Density, lattice parameter a and isotopically pure lattice thermal conductivity at 300 K of crystals with the antifluorite structure

The table we put together listed the density, lattice parameter a and isotopically pure lattice thermal conductivity at 300 K of 10 crystals with the antifluorite structure, all calculated with PET-OMat-S in UPET.

| crystal | density (g/cm³) | a (Å) | lattice thermal conductivity at 300 K, single isotopes (W/(m K)) |
|---|---|---|---|
| Li2S | 1.650 | 5.70 | 11.9 |
| K2S | 1.757 | 7.47 | 3.1 |
| Na2S | 1.829 | 6.57 | 4.5 |
| Na2O | 2.358 | 5.59 | 6.8 |
| Be2C | 2.453 | 4.33 | 108.8 |
| Na2Se | 2.576 | 6.86 | 3.5 |
| Rb2S | 2.802 | 7.84 | 1.9 |
| Li2Se | 2.857 | 6.00 | 9.3 |
| Na2Te | 2.921 | 7.34 | 2.9 |
| Li2Te | 3.404 | 6.51 | 7.4 |

- Of all the crystals, Rb2S had the largest lattice parameter a, 7.84 Å, and Be2C had the smallest lattice parameter a, 4.33 Å.
- Crystals whose isotopically pure lattice thermal conductivity at 300 K was higher usually had a lattice parameter a that was smaller, with some exceptions.
- Li2Se and Na2O were among the cases that broke the trend. With 9.3 W/(m K), Li2Se had an isotopically pure lattice thermal conductivity at 300 K that was higher than the 6.8 W/(m K) of Na2O, and still its lattice parameter a of 6.00 Å was larger than the 5.59 Å of Na2O.
- Down the group, Li2S 5.70 Å, Na2S 6.57 Å, K2S 7.47 Å, Rb2S 7.84 Å, each step gave a greater value of lattice parameter a than the one before.